**Crystals of space group P-4m2 compared by lattice parameter a and band gap**

We calculate the lattice parameter a and band gap of 7 crystals of space group P-4m2. We use MS2 and run the calculations in VASP 6.6.1. The table below shows the results. The mean atomic mass is not a calculated result. It follows from the formula alone.

\begin{tabular}{lrrr}
\hline
crystal & mean atomic mass (u) & a (Å) & band gap (eV) \\
\hline
Hg2SeS & 128.05 & 4.273 & 0.00 \\
Cd2SeS & 83.96 & 4.245 & 1.12 \\
GaInAs2 & 83.60 & 4.151 & 0.23 \\
Mg2SeS & 39.91 & 4.096 & 3.47 \\
Zn2SeS & 60.45 & 3.889 & 2.00 \\
GaBAs2 & 57.59 & 3.644 & 0.69 \\
ZrHfO4 & 55.62 & 3.575 & 4.61 \\
\hline
\end{tabular}

The lattice parameter a of Hg2SeS is 4.273 Å. This is the largest value here. The smallest value belongs to ZrHfO4, at 3.575 Å. The lattice parameter a and the mean atomic mass tend to rise together. A larger lattice parameter a usually goes with a higher mean atomic mass.

GaBAs2 has a lattice parameter a of 3.644 Å and a mean atomic mass of 57.59 u. Mg2SeS has a larger lattice parameter a, 4.096 Å. Its mean atomic mass, 39.91 u, is nonetheless lower. This pair goes against the trend. Follow one element down its group: Zn2SeS 3.889 Å, Cd2SeS 4.245 Å, Hg2SeS 4.273 Å. The lattice parameter a rises at each step.